# Calculated distance to the site's neighbours and change in volume per atom of silicon-doped crystals

The table below lists the calculated distance to the site's neighbours and change in volume per atom of 17 silicon-doped crystals, obtained with PET-MAD-S 1.6 in UPET.

| crystal | crystal structure | defect | mean distance to neighbours (Å) | change in volume (%) |
|---|---|---|---|---|
| LaNiC2 | Amm2 | Si-doped, cell of 32 atoms | 1.742 | 3.9 |
| HgP4 | P2_1/c | Si-doped, cell of 30 atoms | 2.249 | -0.3 |
| AlP | zinc blende | Si-doped, cell of 32 atoms | 2.284 | -0.8 |
| CuAsS | Pnma | Si-doped, cell of 24 atoms | 2.335 | -1.0 |
| Ga2AsP | R3m | Si-doped, cell of 32 atoms | 2.356 | -0.2 |
| Ga4In2As3P3 | P1 | Si-doped, cell of 36 atoms | 2.362 | -1.5 |
| YCuAs2 | P4/nmm | Si-doped, cell of 32 atoms | 2.384 | -0.3 |
| Ga5As4P | I-4 | Si-doped, cell of 30 atoms | 2.393 | -0.4 |
| Sr3AlAs3 | Cmce | Si-doped, cell of 28 atoms | 2.395 | -0.2 |
| Al5InAs4P2 | Pmm2 | Si-doped, cell of 24 atoms | 2.428 | 1.2 |
| Al2SbP | Ima2 | Si-doped, cell of 32 atoms | 2.438 | 0.7 |
| AlGa7Pt4 | P-43m | Si-doped, cell of 48 atoms | 2.492 | -0.4 |
| TaCd2SbAs4 | Pmm2 | Si-doped, cell of 32 atoms | 2.606 | -1.4 |
| BaAl4 | I4/mmm | Si-doped, −1.5% biaxial strain in the (001) plane, cell of 25 atoms | 2.635 | -0.8 |
| InAlSb2 | R3m | Si-doped, +0.75% biaxial strain in the (0001) plane, cell of 28 atoms | 2.659 | -0.2 |
| Hf2Ge | I4/mcm | Si-doped, cell of 24 atoms | 2.763 | -0.3 |
| Nb6BiSb | Pm-3 | Si-doped, cell of 32 atoms | 2.886 | -1.1 |

Reading down the column, Si-doped LaNiC2 has the largest change in volume per atom, 3.9 %, and Si-doped Ga4In2As3P3 the smallest, -1.5 %. Within this table, distance to the site's neighbours and change in volume per atom show no clear relation.